We calculated the bulk modulus, density, longitudinal speed of sound and Young's modulus of 15 crystals that contain platinum using MACE-MPA-0+D3(BJ) as implemented in MACE 0.3.16. The table below collects the values.

| crystal | structure | bulk modulus (GPa) | density (g/cm³) | longitudinal speed of sound (km/s) | Young's modulus (GPa) |
|---|---|---|---|---|---|
| Ca2TiPtO6 | C2/m | 170.8 | 6.166 | 6.76 | 214.25 |
| Ca2PtO4 | Pbam | 126.6 | 6.437 | 5.57 | 143.60 |
| ZrPtSn | half-Heusler | 148.5 | 10.522 | 4.60 | 148.14 |
| ScAgPt3O8 | R3m | 145.0 | 8.853 | 4.58 | 85.18 |
| Hf2AlPt2Sb | I-42d | 162.1 | 12.216 | 4.47 | 163.00 |
| InAgPt3O8 | R3m | 119.7 | 9.275 | 4.16 | 84.05 |
| La4Pt4BiSb3 | P-43m | 97.4 | 10.211 | 3.66 | 80.77 |
| La4Pt4Bi3Sb | P-43m | 94.3 | 10.855 | 3.58 | 90.24 |
| Li2PtH4 | I4/mmm | 38.2 | 5.469 | 3.31 | 43.12 |
| TiPtSe2S2 | P2/m | 35.9 | 6.589 | 3.11 | 52.57 |
| K2PtIBr3 | Amm2 | 13.5 | 4.272 | 2.33 | 18.43 |
| K2PtI3Br | Amm2 | 11.6 | 4.467 | 2.19 | 18.15 |
| K2PtI2Br2 | Cmmm | 11.3 | 4.484 | 2.18 | 18.48 |
| K2PtI4 | P4/mmm | 10.6 | 4.462 | 2.10 | 16.84 |
| Cs2PtI6 | Fm-3m | 11.5 | 5.412 | 1.89 | 14.92 |

At one end of the range was Ca2TiPtO6, with a longitudinal speed of sound of 6.76 km/s. At the other was Cs2PtI6, with 1.89 km/s. Crystals with a higher bulk modulus mostly had a higher longitudinal speed of sound as well. Not every pair followed this tendency. Hf2AlPt2Sb had the higher bulk modulus (162.1 GPa against 126.6 GPa for Ca2PtO4), yet its longitudinal speed of sound was lower: 4.47 km/s against 5.57 km/s.